We calculated the density and volume per atom of 6 crystals with the fluorite structure. The method was PBEsol+D3, and the program was SIESTA. The mean atomic mass is not a calculated result. It follows directly from the chemical formula.

```
crystal  density (g/cm³)  volume per atom (Å³)  mean atomic mass (u)
CdF2                6.40                 13.01                  50.1
BaF2                5.05                 19.22                  58.4
SrF2                4.37                 15.92                  41.9
SiO2                4.23                  7.86                  20.0
CaF2                3.27                 13.24                  26.0
CaH2                1.85                 12.58                  14.0
```

In this table, volume per atom and mean atomic mass mostly rise together. A few crystals may depart from this. SrF2 and CdF2 run against this trend. SrF2 has the larger volume per atom (15.92 Å³ against 13.01 Å³). Yet its mean atomic mass is lower, at 41.9 u against 50.1 u.